All values in the table are calculated. They cover the band gap and surface energy of 16 films that contain oxygen and come from r2SCAN+rVV10 runs in the unnamed code.

| crystal | crystal structure | film | band gap (eV) | surface energy (J/m²) |
|---|---|---|---|---|
| Nb2O5(010) | Pmmn | 6.4 Å | 2.3 | 0.96 |
| NiAsO4(100) | I4_1md | 9.3 Å | 0.0 | 0.99 |
| YVO4(101) | I4_1/a | 4.6 Å | 3.9 | 0.99 |
| WO3(100) | P4/ncc | 10.5 Å | 1.8 | 1.06 |
| ZrTiO4(100) | Pmma | 5.8 Å | 2.6 | 1.07 |
| Sr2Ca2BiSbO(100) | I4mm | 7.1 Å | 0.0 | 1.12 |
| SbO2(001) | C2/c | 3.9 Å | 0.0 | 1.21 |
| Ca4P2O(100) | I4/mmm | 6.8 Å | 0.0 | 1.23 |
| LiGaCo2O4(010) | C2/m | 5.7 Å | 0.0 | 1.32 |
| MgTiO3(0001) | R-3 | 18.5 Å | 4.0 | 1.40 |
| ZrGe2O6(10-11) | P-31m | 12.4 Å | 3.8 | 1.48 |
| Y2ZnNiO6(11-20) | R-3 | 5.4 Å | 0.7 | 1.49 |
| LaY3O6(11-20) | P3m1 | 5.6 Å | 3.0 | 1.63 |
| AlWO4(110) | C2/m | 4.8 Å | 1.3 | 1.71 |
| Y2O3(0001) | R-3c | 10.1 Å | 2.9 | 1.77 |
| NaCoO2(11-20) | R-3m | 8.7 Å | 0.5 | 2.27 |

The band gap and the surface energy do not appear to be related here in any clear way.